Calculated Poisson's ratio, longitudinal speed of sound, elastic constant C12 and volume per atom for crystals with the spinel structure

The rows hold 11 crystals with the spinel structure. Their Poisson's ratio, longitudinal speed of sound, elastic constant C12 and volume per atom are calculated values, obtained with r2SCAN in VASP.

| crystal | Poisson's ratio | longitudinal speed of sound (km/s) | C12 (GPa) | volume per atom (Å³) |
|---|---|---|---|---|
| Y2CdSe4 | 0.35 | 4.12 | 49.4 | 28.85 |
| In2CdSe4 | 0.36 | 3.83 | 55.3 | 26.78 |
| HgAl2Se4 | 0.33 | 4.29 | 62.5 | 23.07 |
| Al2CdSe4 | 0.32 | 4.71 | 62.6 | 22.90 |
| Zr2SiN4 | 0.25 | 8.98 | 145.7 | 11.82 |
| Hf2SiN4 | 0.24 | 7.20 | 151.5 | 11.46 |
| Mg2SnO4 | 0.30 | 7.28 | 132.8 | 11.23 |
| MgGa2O4 | 0.30 | 7.63 | 150.9 | 10.40 |
| MgAl2O4 | 0.27 | 9.87 | 161.7 | 9.41 |
| Ge2SiN4 | 0.19 | 9.81 | 177.1 | 9.36 |
| Mg2SiO4 | 0.23 | 10.18 | 117.7 | 9.32 |

The largest volume per atom belongs to Y2CdSe4 (28.85 Å³), and the smallest volume per atom to Mg2SiO4 (9.32 Å³). Crystals with a larger volume per atom tend to have a lower longitudinal speed of sound. Zr2SiN4 and Mg2SnO4 go against this. Zr2SiN4 has the larger volume per atom (11.82 Å³ against 11.23 Å³) but the higher longitudinal speed of sound (8.98 km/s against 7.28 km/s).